### A table of band gaps for crystals that contain aluminium

We calculated the band gaps for 10 crystals that contain aluminium, using RPBE in SIESTA, and collected the results in the table that follows. Before any of this, the structures had been relaxed with a different method, PBE. The mean atomic mass column is different from the others, since it comes straight from the formula rather than from any calculation.

\begin{tabular}{lrr}
\hline
crystal & band gap (eV) & mean atomic mass (u) \\
\hline
La2YAl3O9 (Cmmm) & 3.317 & 39.4 \\
SrHfAl2O6 (Imm2) & 4.131 & 41.6 \\
Sc2AlN3 (I4/mmm) & 0.333 & 26.5 \\
Al2Co (P2/m) & 0.000 & 37.6 \\
Al3O4 (Imma) & 0.000 & 20.7 \\
Al2In4As3P3 (P3m1) & 0.622 & 69.2 \\
Al4CoRhIr2 (P4/mmm) & 0.000 & 81.8 \\
Al3Ga2BN6 (P3m1) & 2.996 & 26.3 \\
Al2CuRh (P4/mmm) & 0.000 & 55.1 \\
Al4Ga4P3N5 (Pm) & 0.000 & 34.4 \\
\hline
\end{tabular}

With mean atomic masses of 26.5 u and 26.3 u, Sc2AlN3 and Al3Ga2BN6 are practically level, while their band gaps, 0.333 eV and 2.996 eV, differ clearly. If you try to line up the mean atomic masses against the band gaps, no clear pattern comes out for these crystals. Calculations like these can't show whether every one of these crystals can be made, and some are known only on paper.